Minimum direct gaps of crystals that contain nitrogen: calculated values

Listed below are 13 crystals that contain nitrogen with their minimum direct gaps, calculated in CP2K 2026.2 at the PBE+D3(BJ) level. Before these calculations, all structures had been relaxed with PBEsol. The mean atomic mass follows from the chemical formula and is not a result of the calculations.

```
crystal     structure  mean atomic mass (u)  minimum direct gap (eV)
Sr2ZnN2        I4/mmm                  53.7                    0.834
GaInN2           R-3m                  53.1                    0.619
Si3Ge3N8          P-6                  29.6                    3.452
CsCSN            Pnma                  47.7                    4.245
Si3N4          P6_3/m                  20.0                    4.517
Al2GaB3N6          Cm                  20.0                    4.199
Ge3N4            P31c                  39.1                    2.346
Si2GeSn3N8         Pm                  42.6                    1.457
Si3N4           I-43d                  20.0                    4.222
AlGa2N3          Imm2                  34.7                    2.457
Zn2SiGeN4          Pc                  35.9                    2.757
Ga3InN4          P3m1                  47.5                    0.739
GaInN2           P3m1                  53.1                    0.353
```

Si3N4 (P6_3/m) shows the largest minimum direct gap in the table, 4.517 eV. The smallest minimum direct gap, 0.353 eV, belongs to GaInN2 (P3m1). Crystals with a larger minimum direct gap tend to have a lower mean atomic mass. The tendency does not hold for CsCSN compared with AlGa2N3. Although the minimum direct gap of CsCSN is larger, at 4.245 eV against 2.457 eV, its mean atomic mass of 47.7 u is higher than the 34.7 u of AlGa2N3. The 3 crystals that contain indium have a mean minimum direct gap of 0.570 eV, the others a mean of 3.049 eV.